### Computed distance to the site's neighbours, change in volume per atom and maximum gap near the Fermi level for yttrium-doped crystals that contain oxygen

The table lists the distance to the site's neighbours, change in volume per atom and maximum gap near the Fermi level of 14 yttrium-doped crystals that contain oxygen, calculated with PBEsol in VASP.

```
crystal    crystal structure                                                               defect  mean distance to neighbours (Å)  change in volume (%)  max. gap near the Fermi level (eV)
CaHgSO                P6_3mc  Y-doped, +1.6% biaxial strain in the (0001) plane, cell of 32 atoms                             2.20                   0.3                                 0.7
BaSnO3      cubic perovskite                                            Y-doped, cell of 35 atoms                             2.77                   1.2                                 1.0
MgZnO2                   R3m                                            Y-doped, cell of 32 atoms                             2.12                   3.7                                 1.1
SnO2                P4_2/mnm                                            Y-doped, cell of 24 atoms                             2.20                   3.4                                 1.3
MgZn2O3                I-4m2                                            Y-doped, cell of 30 atoms                             2.13                   3.7                                 1.3
Mg3Zn5O8                  Pm                                            Y-doped, cell of 32 atoms                             2.13                   3.4                                 1.5
SrTiO3      cubic perovskite                                            Y-doped, cell of 40 atoms                             2.67                  -0.6                                 2.0
ZrHf2SnO8               Pmmm                                            Y-doped, cell of 24 atoms                             2.21                   2.9                                 2.2
ZrCdO3                   R3c                                            Y-doped, cell of 30 atoms                             2.24                   2.0                                 2.6
Ba2H3NO6               P-62m                                            Y-doped, cell of 24 atoms                             2.59                  -9.7                                 2.9
ZrO2                  Pca2_1                                            Y-doped, cell of 24 atoms                             2.28                   2.4                                 3.8
SrHfO3                I4/mcm                                            Y-doped, cell of 30 atoms                             2.60                  -1.1                                 4.3
Sc2Si2O7                C2/m                                            Y-doped, cell of 33 atoms                             2.27                   1.5                                 4.5
LaB3O6                  C2/c                                            Y-doped, cell of 40 atoms                             2.52                  -2.0                                 5.0
```

The mean change in volume per atom is 3.6 % among the 3 crystals that contain magnesium and 0.0 % among the others. A larger change in volume per atom mostly goes with a smaller distance to the site's neighbours. Y-doped BaSnO3 departs from this trend: its change in volume per atom of 1.2 % exceeds the -2.0 % of Y-doped LaB3O6, yet its distance to the site's neighbours of 2.77 Å is larger than the 2.52 Å of Y-doped LaB3O6. The comparison of Y-doped ZrO2 with Y-doped CaHgSO shows the same kind of deviation, as Y-doped ZrO2 has a larger change in volume per atom, 2.4 % compared with 0.3 %, and nevertheless a larger distance to the site's neighbours, 2.28 Å compared with 2.20 Å.